Tabulated are calculated mean nearest-neighbour distance and Debye temperature (PBE+D3, CP2K) for 7 crystals of three elements.

```
crystal               mean nearest-neighbour distance (Å)  elastic Debye temperature (K)
GaGeSn2 (Cm)                                         2.77                          196.9
Li2CdCl4 (spinel)                                    2.51                          215.5
GaAgTe2 (I-42d)                                      2.69                          176.4
BaSeS (Cc)                                           2.60                          179.6
GaInS3 (R3c)                                         2.42                          242.4
LiAgS (half-Heusler)                                 2.56                          246.8
Cd4Se3S (P-43m)                                      2.60                          179.8
```

Crystals with a larger mean nearest-neighbour distance mostly have a lower Debye temperature. Counter to this, the Debye temperature of GaGeSn2 (196.9 K) is higher than that of BaSeS (179.6 K), although GaGeSn2 has the larger mean nearest-neighbour distance (2.77 Å against 2.60 Å). GaGeSn2 has the largest mean nearest-neighbour distance (2.77 Å), GaInS3 the smallest (2.42 Å).